Below are bulk modulus and mean nearest-neighbour distance of 8 crystals that contain indium. We calculated them with VASP at the PBE level.

```
crystal             bulk modulus (GPa)  mean nearest-neighbour distance (Å)
InBi (P4/nmm)                       31                                3.158
In2TeC (R3m)                        45                                2.395
Ga2In2SbP3 (Cmm2)                   57                                2.502
AlGaIn2P4 (Pmm2)                    69                                2.444
LiInO2 (P-6m2)                     114                                2.112
Sc2AlInN4 (P3m1)                   144                                2.039
Sc2Al3In3N8 (Cmm2)                 149                                2.017
YIn2N3 (P-3m1)                     156                                2.386
```

- The mean nearest-neighbour distance and the bulk modulus tend to move in opposite directions.
- An example against the trend: YIn2N3 has a mean nearest-neighbour distance of 2.386 Å, Sc2AlInN4 one of 2.039 Å. The bulk modulus of YIn2N3 is 156 GPa, which is higher than 144 GPa for Sc2AlInN4.
- In2TeC and YIn2N3 have nearly the same mean nearest-neighbour distance, 2.395 Å and 2.386 Å. Their bulk modulus differs clearly: 45 GPa against 156 GPa.